Table of distance to the site's neighbours and change in volume per atom, point defects in crystals that contain oxygen

This memo covers 11 point defects in crystals that contain oxygen. For each, distance to the site's neighbours and change in volume per atom were calculated with PBEsol, using GPAW 26.7.0.

| crystal | crystal structure | defect | mean distance to neighbours (Å) | change in volume (%) |
|---|---|---|---|---|
| GeSnO4 | P-42_1m | Ta-doped, cell of 24 atoms | 2.0059 | 1.147 |
| SiGeN2O | Cm | 12.5% S | 2.2207 | 7.368 |
| ZnO | rock salt | 12.5% H | 2.1521 | 1.387 |
| MgZn3O4 | P3m1 | P-doped, cell of 32 atoms | 2.2241 | 3.523 |
| AlAgO2 | P6_3/mmc | Pb-doped, cell of 32 atoms | 2.1585 | 6.333 |
| BaAl2O4 | P6_322 | 25% Pb | 2.1794 | 8.031 |
| CdCO3 | R-3c | 12.5% B | 1.3719 | 0.108 |
| GeO2 | P4_2/mnm | Al-doped, cell of 24 atoms | 1.9011 | -0.225 |
| TiSiO4 | F-43m | 25% Ta | 1.8470 | 2.635 |
| Si3GeO8 | P2/m | 12.5% P | 2.4043 | 35.638 |
| Ta3NbO10 | Cm | 10% N | 1.9308 | 1.179 |

The trend is positive. Crystals whose change in volume per atom is larger usually show a larger distance to the site's neighbours. The trend fails for TiSiO4 with 25% Ta and Ta-doped GeSnO4. Of the two, TiSiO4 with 25% Ta has the larger change in volume per atom, at 2.635 % against 1.147 %. Yet its distance to the site's neighbours of 1.8470 Å is smaller than the 2.0059 Å of Ta-doped GeSnO4. Si3GeO8 with 12.5% P has the largest distance to the site's neighbours in the table, at 2.4043 Å. CdCO3 with 12.5% B has the smallest, at 1.3719 Å.